### Minimum direct gap and electron affinity of films that contain chlorine

This table reports calculated minimum direct gap and electron affinity for 7 films that contain chlorine. The calculations used WC in GPAW. The calculations used structures previously relaxed with PBEsol.

```json
[
  {"crystal": "Li3AgPCl(11-20)", "crystal structure": "R3m", "film": "14.2 Å", "minimum direct gap (eV)": 1.540, "electron affinity (eV)": 2.8},
  {"crystal": "NaCl(110)", "crystal structure": "rock salt", "film": "11.9 Å", "minimum direct gap (eV)": 4.346, "electron affinity (eV)": 1.9},
  {"crystal": "Ge4Cl(111)", "crystal structure": "–", "film": "13 Å, H-capped, Cl at the surface", "minimum direct gap (eV)": 0.212, "electron affinity (eV)": 5.3},
  {"crystal": "GaCl2(001)", "crystal structure": "Pnna", "film": "4.7 Å", "minimum direct gap (eV)": 4.168, "electron affinity (eV)": 2.5},
  {"crystal": "LiCuBrCl(11-20)", "crystal structure": "P3m1", "film": "3.9 Å", "minimum direct gap (eV)": 2.324, "electron affinity (eV)": 2.0},
  {"crystal": "PbCl2(100)", "crystal structure": "Pnma", "film": "7.5 Å", "minimum direct gap (eV)": 2.812, "electron affinity (eV)": 2.7},
  {"crystal": "Cd2AsCl(11-20)", "crystal structure": "P3m1", "film": "4.4 Å", "minimum direct gap (eV)": 2.046, "electron affinity (eV)": 3.8}
]
```

Crystals with a larger minimum direct gap tend to have a smaller electron affinity. Comparing GaCl2(001) with LiCuBrCl(11-20) gives a counterexample. The minimum direct gap of GaCl2(001) (4.168 eV) exceeds that of LiCuBrCl(11-20) (2.324 eV), while the electron affinity of GaCl2(001) (2.5 eV) is larger than that of LiCuBrCl(11-20) (2.0 eV). Among the entries, the largest electron affinity belongs to Ge4Cl(111), at 5.3 eV, and the smallest to NaCl(110), at 1.9 eV.